### Computed minimum direct gap and effective electron mass for crystals of two elements

For 13 crystals of two elements, the table gives the minimum direct gap and effective electron mass. These are calculated values, obtained with PW91 in FLEUR. Before these calculations, all structures had been relaxed with PBEsol.

| crystal | structure | minimum direct gap (eV) | electron mass (mₑ) |
|---|---|---|---|
| AlF3 | ReO3 type | 8.583 | 0.56 |
| LiCl | rock salt | 6.547 | 0.47 |
| CsF | rock salt | 5.789 | 0.41 |
| NaCl | rock salt | 5.180 | 0.40 |
| CsCl | rock salt | 5.127 | 0.41 |
| RbCl | rock salt | 5.079 | 0.43 |
| CsBr | rock salt | 4.503 | 0.37 |
| CsI | rock salt | 4.066 | 0.34 |
| GaP | zinc blende | 1.836 | 0.32 |
| AlSb | zinc blende | 1.512 | 0.31 |
| CuI | wurtzite | 1.313 | 0.15 |
| In2O3 | R-3c | 1.277 | 0.16 |
| PbTe | rock salt | 0.708 | 0.13 |

On the whole, a larger minimum direct gap goes with a larger effective electron mass, but not in every case. Compare NaCl and RbCl. The minimum direct gap is larger for NaCl (5.180 eV against 5.079 eV), but the effective electron mass of NaCl is smaller (0.40 mₑ against 0.43 mₑ), contrary to the trend. If we split the table, the 4 crystals that contain chlorine come to a mean effective electron mass of 0.43 mₑ, compared with 0.31 mₑ for the remaining ones. The effective electron mass is largest for AlF3, with 0.56 mₑ, and smallest for PbTe, with 0.13 mₑ.